# Electron affinity and band gap of films that contain tellurium, calculated values

The table below lists the electron affinity and band gap of 12 films that contain tellurium. I calculated all values with r2SCAN in VASP. The geometries come from a prior relaxation with PBEsol.

```
crystal	crystal structure	film	electron affinity (eV)	band gap (eV)
Bi4Te3S3(010)	Cm	8.4 Å	3.908	1.12
MgCd3Te2S2(11-20)	R3m	10.8 Å	3.924	1.75
CaTe(001)	rock salt	15.7 Å	2.818	2.00
Zr3Sn3Te2S10(110)	–	8 Å, Te at the surface	5.309	0.50
HfPtSn2Te8(110)	–	11 Å, Hf at the surface	4.662	0.39
Sb4Te5Se(010)	Cm	4.2 Å	3.493	1.53
Ge4SnTe2S3(11-20)	R3m	6.0 Å	4.145	0.62
CdPb3Te4(100)	C2/m	14.6 Å	3.233	1.05
GeSnTe2(010)	Cm	6.4 Å	4.161	0.41
Ge4SnTe4S(11-20)	R3m	8.4 Å	3.978	0.80
GaCuTe2(110)	I-42d	8.5 Å	3.854	1.03
MgTe(10-10)	wurtzite	11.9 Å	3.040	3.10
```

The band gap ranges from 0.39 eV for HfPtSn2Te8(110) up to 3.10 eV for MgTe(10-10). The band gap and the electron affinity tend to move in opposite directions: where the band gap is larger, the electron affinity is mostly smaller. One counterexample is MgCd3Te2S2(11-20) compared with CdPb3Te4(100). Its band gap is larger (1.75 eV versus 1.05 eV), while its electron affinity is larger (3.924 eV versus 3.233 eV). The mean band gap is 0.54 eV among the 5 crystals that contain tin and 1.65 eV among the others.